## Shear modulus, lattice parameter a and transverse speed of sound of crystals with the antifluorite structure

The table lists the calculated shear modulus, lattice parameter a and transverse speed of sound of 9 crystals with the antifluorite structure, obtained with PBEsol in VASP 6.6.1.

```
crystal  shear modulus (GPa)   a (Å)  transverse speed of sound (km/s)
Zn2C                    83.6  5.1380                              3.46
Al2Ni                   55.3  5.6317                              3.63
Al2Ru                   43.2  5.8131                              2.87
In2Ni                   40.2  6.1301                              2.20
Rh2Bi                   37.9  6.1229                              1.78
Cu2S                    24.5  5.4777                              1.95
Mg2Pd                   20.4  6.2492                              2.20
In2Sn                    7.9  7.1069                              1.11
Ga2Hg                    3.2  6.3927                              0.61
```

Shear modulus and lattice parameter a tend to move in opposite directions, a higher shear modulus mostly going with a smaller lattice parameter a. The tendency does not hold for Al2Ru and Cu2S: the shear modulus of Al2Ru is higher (43.2 GPa against 24.5 GPa), while its lattice parameter a is larger (5.8131 Å against 5.4777 Å). The lattice parameter a ranges from 5.1380 Å for Zn2C to 7.1069 Å for In2Sn.